**Crystals of space group R-3m that contain bromine: lattice parameter c, density of states near the Fermi level and maximum zone-centre phonon frequency without LO shift**

The lattice parameter c, density of states near the Fermi level and maximum zone-centre phonon frequency without LO shift of 6 crystals of space group R-3m that contain bromine were calculated with PBE, using SIESTA, and are given in the table.

\begin{tabular}{lrrr}
\hline
crystal & c (Å) & DOS within 0.2 eV of the Fermi level (states/eV per atom) & max. phonon at Γ, no LO shift (cm⁻¹) \\
\hline
Mg2SbBr & 20.0256 & 0.088 & 237 \\
Zn2AsBr & 19.1205 & 0.191 & 179 \\
Cu2SbBr & 21.4100 & 0.331 & 169 \\
Zn2SbBr & 19.9445 & 0.269 & 164 \\
Zn2BiBr & 20.5838 & 0.310 & 128 \\
Cd2SbBr & 20.9773 & 0.277 & 116 \\
\hline
\end{tabular}

Crystals with a higher density of states near the Fermi level mostly have a larger lattice parameter c, with some exceptions. One exception: the density of states near the Fermi level of Zn2AsBr is higher than that of Mg2SbBr, 0.191 states/eV per atom against 0.088 states/eV per atom, yet its lattice parameter c, 19.1205 Å, is smaller than 20.0256 Å. Zn2AsBr 0.191 states/eV per atom, Zn2SbBr 0.269 states/eV per atom, Zn2BiBr 0.310 states/eV per atom: going down the group, density of states near the Fermi level increases each time. Of all entries, Cu2SbBr has the highest density of states near the Fermi level, 0.331 states/eV per atom, and Mg2SbBr the lowest density of states near the Fermi level, 0.088 states/eV per atom.